The distance to the site's neighbours, maximum atomic spin moment and gap between filled and empty levels given here for 20 point defects in crystals that contain silicon are results of HSE06 calculations carried out with the unnamed code.

| crystal | crystal structure | defect | mean distance to neighbours (Å) | max. spin moment of an atom (μB) | gap between filled and empty levels (eV) |
|---|---|---|---|---|---|
| Si2N2O | Cmc2_1 | H-doped, cell of 60 atoms | 1.72 | 0.113 | 1.97 |
| ZnAg2SiTe4 | I-4 | Bi-doped, cell of 40 atoms | 2.93 | 0.122 | 0.57 |
| SiO2 | C2/c | Br-doped, cell of 36 atoms | 2.57 | 0.137 | 2.70 |
| SrSiO3 | cubic perovskite | H-doped, cell of 40 atoms | 1.95 | 0.159 | 1.47 |
| ScSiSe3 | – | Tl-doped, sheet, cell of 40 atoms | 2.63 | 0.166 | 1.04 |
| ZnSiN2 | Pna2_1 | Sb-doped, cell of 32 atoms | 2.04 | 0.193 | 0.86 |
| MgSiN2 | Pna2_1 | 6.25% Sb | 2.38 | 0.199 | 1.52 |
| Bi2SiO5 | Cmc2_1 | Ga-doped, cell of 32 atoms | 1.83 | 0.200 | 1.19 |
| CdAg2SiS4 | Pmn2_1 | Sb-doped, cell of 32 atoms | 2.48 | 0.208 | 0.60 |
| ZrSiO4 | I4_1/amd | H-doped, cell of 36 atoms | 1.47 | 0.230 | 1.17 |
| HfSiO4 | I4_1/amd | Ba-doped, cell of 48 atoms | 2.46 | 0.232 | 0.68 |
| Mg2SiO4 | P-3m1 | Ga-doped, cell of 42 atoms | 1.84 | 0.298 | 0.83 |
| SiN2 | Pa-3 | Nb-doped, cell of 48 atoms | 2.07 | 0.536 | 1.83 |
| SiC | P6_3mc | Re-doped, cell of 32 atoms | 1.99 | 0.569 | 0.00 |
| Si3N4 | P31c | Li-doped, cell of 56 atoms | 1.92 | 0.582 | 1.23 |
| Y2Si2O7 | C2/m | B-doped, cell of 33 atoms | 1.49 | 0.663 | 2.29 |
| Cu2SiS3 | Cc | 25% V | 2.25 | 1.186 | 0.86 |
| CdSiP2 | I-42d | Ti-doped, cell of 40 atoms | 2.51 | 1.446 | 1.36 |
| In2Si2O7 | C2/m | Fe-doped, cell of 44 atoms | 1.79 | 3.169 | 2.35 |
| BaSi2 | Pnma | Fe-doped, cell of 48 atoms | 2.54 | 3.320 | 0.65 |

The largest maximum atomic spin moment in the table is found for Fe-doped BaSi2 (3.320 μB), the smallest for H-doped Si2N2O (0.113 μB). The distance to the site's neighbours and the maximum atomic spin moment do not appear to be related in any clear way here.